The following table gives work function and density of states near the Fermi level for 10 films with (100) faces. The values were obtained with LDA, as implemented in PySCF 2.15.1. All calculations start from structures relaxed with PBEsol.

```
crystal       crystal structure    film  work function (eV)  DOS within 0.2 eV of the Fermi level (states/eV per atom)
RuB2(100)                  Pmmn   7.1 Å               5.272                                                      0.287
IrSi(100)                  Pnma   5.5 Å               4.972                                                      0.884
Ge2SnPb(100)             Pmn2_1   6.6 Å               4.972                                                      0.389
CuAg2Sn(100)             Pmn2_1   6.9 Å               4.849                                                      0.325
W4Mo(100)                  C2/m  12.9 Å               4.666                                                      0.695
LaSbTe(100)              P4/nmm  10.9 Å               4.545                                                      0.440
LaIrSi3(100)               I4mm   4.3 Å               4.530                                                      0.642
Sn(100)                I4_1/amd   8.7 Å               4.494                                                      0.567
Hf3Ge2(100)              P4/mbm   7.1 Å               4.192                                                      1.056
SmRuSi(100)              P4/nmm   4.2 Å               3.534                                                      2.242
```

Crystals with a larger work function mostly have a lower density of states near the Fermi level. IrSi(100) and LaSbTe(100) run against this tendency. The work function is 4.972 eV for IrSi(100) and 4.545 eV for LaSbTe(100), but the density of states near the Fermi level of IrSi(100), 0.884 states/eV per atom, is higher than that of LaSbTe(100), 0.440 states/eV per atom.